The table lists the effective electron mass and effective hole mass of 18 crystals of four elements, calculated with LDA in CP2K.

| crystal | structure | electron mass (mₑ) | hole mass (mₑ) |
|---|---|---|---|
| GaIn3Se2S2 | P3m1 | 0.091 | 0.154 |
| Y2MgP2Br2 | R3m | 0.337 | 1.580 |
| Y3AlInN5 | R3m | 0.375 | 0.635 |
| MgZnHgS3 | P3m1 | 0.106 | 0.304 |
| MgAg2GeSe4 | I-4 | 0.058 | 0.150 |
| MgGaInO4 | Imma | 0.257 | 1.306 |
| AlGa2P2N | I-4m2 | 0.154 | 0.258 |
| RbKAl2Cl8 | Cmmm | 0.448 | 3.120 |
| YSc2InN4 | R-3m | 0.371 | 0.398 |
| YAl3In2N6 | Cm | 0.228 | 1.323 |
| Sc3Al2InN6 | C2 | 0.445 | 0.517 |
| GaBSbAs | R3m | 0.287 | 0.157 |
| MgSn3C4N8 | R-3m | 0.538 | 0.476 |
| Si3Ge2CN8 | Pm | 0.596 | 1.094 |
| YScGa2N4 | R-3m | 0.432 | 0.688 |
| GaCuTeS | Cc | 0.078 | 0.209 |
| MgSnAsP | I2_12_12_1 | 0.090 | 0.201 |
| Al2GaInP4 | Cm | 0.326 | 0.280 |

On the whole, the effective hole mass and the effective electron mass rise together: where the effective hole mass is larger, the effective electron mass is mostly larger too. Y2MgP2Br2 and MgSn3C4N8 go against this tendency. The effective hole mass of Y2MgP2Br2 is larger (1.580 mₑ against 0.476 mₑ), while its effective electron mass is smaller: 0.337 mₑ against 0.538 mₑ. The 3 crystals that contain sulfur have a mean effective electron mass of 0.092 mₑ, compared with 0.329 mₑ for the others.